Films with (110) faces that contain chlorine and their band gap and ionisation energy

So far, 10 films with (110) faces that contain chlorine have been calculated with r2SCAN in VASP, and their band gap and ionisation energy are listed in the table. The crystal structures used here had been relaxed beforehand with PBEsol.

| crystal | crystal structure | film | band gap (eV) | ionisation energy (eV) |
|---|---|---|---|---|
| NaLiCl2(110) | P4/mmm | 13.4 Å | 6.22 | 7.03 |
| Li3Al3Cl2F10(110) | – | 9 Å, Cl at the surface | 6.06 | 8.55 |
| CsRbCl2(110) | P4/mmm | 13.5 Å | 5.32 | 6.04 |
| KCl(110) | – | 9 Å, K at the surface | 5.22 | 6.15 |
| CaCl2(110) | fluorite | 9.4 Å | 5.21 | 6.61 |
| RbKCl2(110) | – | 9 Å, Rb at the surface | 5.16 | 5.91 |
| CsKCl2(110) | – | 9 Å, Cs at the surface | 4.68 | 5.09 |
| PbCl2(110) | fluorite | 12.2 Å | 3.72 | 6.81 |
| CsTlICl(110) | P4mm | 17.1 Å | 3.11 | 5.05 |
| NaAgCl2(110) | P4/mmm | 11.0 Å | 2.04 | 5.24 |

Among these crystals, Li3Al3Cl2F10(110) has the highest ionisation energy (8.55 eV) and CsTlICl(110) the lowest (5.05 eV). Where the band gap is larger, the ionisation energy is usually higher too.

The trend does not hold for CsRbCl2(110) and PbCl2(110). Although CsRbCl2(110) has the larger band gap (5.32 eV against 3.72 eV), its ionisation energy is lower: 6.04 eV against 6.81 eV. For the rest of the table the mean ionisation energy is 6.61 eV, whereas the 3 crystals that contain caesium average 5.39 eV.